This table covers mean nearest-neighbour distance and density for 11 crystals that contain silicon. The numbers come from calculations. They were run in VASP 6.6.1 with MS0.

```
crystal   structure  mean nearest-neighbour distance (Å)  density (g/cm³)
LuAuSi        P-6m2                                2.637             12.0
LaPt2Si2     I4/mmm                                2.611             10.8
ThPt2Si2       Fmmm                                2.570             12.9
HfRu2Si2     I4/mmm                                2.467              9.5
NiPdSi4      P4/mmm                                2.379              5.3
NiSi2      fluorite                                2.334              4.9
NbWSiC         Pmm2                                2.304              9.8
VWSiC          Pmm2                                2.229              9.2
Si4CN3         Cmmm                                2.065              3.8
SiN            Pnnm                                1.738              2.8
SiCN2        Pmn2_1                                1.539              3.2
```

The mean nearest-neighbour distance tends to follow the density. Crystals whose density is higher mostly have a mean nearest-neighbour distance that is larger. An exception is NbWSiC compared with NiPdSi4. Its density is higher: 9.8 g/cm³ versus 5.3 g/cm³. Its mean nearest-neighbour distance is smaller: 2.304 Å versus 2.379 Å.

The same kind of exception appears with VWSiC and NiSi2. VWSiC has the higher density of the two. It has 9.2 g/cm³, and NiSi2 has 4.9 g/cm³. The mean nearest-neighbour distance of VWSiC is nonetheless smaller. VWSiC has 2.229 Å, and NiSi2 has 2.334 Å. LuAuSi has the largest mean nearest-neighbour distance in the table, at 2.637 Å. SiCN2 has the smallest, at 1.539 Å.